**Defect formation energy and maximum shift of a host atom of point defects in crystals that contain zinc**

Below are defect formation energy and maximum shift of a host atom of 16 point defects in crystals that contain zinc. All values were calculated with MACE-MPA-0+D3(BJ) using MACE.

```
crystal	crystal structure	defect	defect formation energy (eV)	max. shift of a host atom (Å)
CaZn5O6	P3m1	Zn vacancy (site 3 of 5), cell of 35 atoms	4.811	1.18
MgZn2O3	Cm	Mg-on-Zn antisite (site 3 of 4), cell of 36 atoms	-2.543	0.04
MgZn4O5	R3m	O vacancy (site 4 of 5), cell of 29 atoms	4.316	0.33
LaZnPO	P4/nmm	Zn vacancy, −2.4% biaxial strain in the (001) plane, cell of 31 atoms	1.031	0.18
MgZnO2	P-4m2	O vacancy, cell of 31 atoms	5.422	0.33
Mg6ZnCdO8	P2/m	H interstitial, cell of 33 atoms	1.569	0.41
Zn2CdO3	Cmc2_1	Cd vacancy, cell of 23 atoms	4.128	0.36
Zn3AlInO6	R3m	O vacancy (site 6 of 6), cell of 32 atoms	4.765	0.40
ZnIn4CdO8	F-43m	O vacancy (next to 1 Cd and 3 In), cell of 27 atoms	4.356	0.55
LiNbZnO4	P4_122	O interstitial, cell of 29 atoms	1.177	0.81
Zn4CdS5	R3m	Cd-on-Zn antisite (site 1 of 4), cell of 30 atoms	0.440	0.16
Zn3CdO4	P3m1	Zn interstitial, cell of 33 atoms	1.808	1.10
MgZn3O4	P3m1	Zn vacancy (site 1 of 3), cell of 31 atoms	4.670	0.33
ZnSnO3	R32	Sn vacancy, cell of 39 atoms	9.253	0.25
ZnCdH4O4	P2/m	H vacancy (site 2 of 2), cell of 29 atoms	1.836	0.78
MgZn5O6	P3m1	O vacancy (site 6 of 6), cell of 35 atoms	5.990	0.32
```

In this set, maximum shift of a host atom shows no clear dependence on defect formation energy.

These are neutral defects, and their energies use the pure elements as the source and sink of atoms.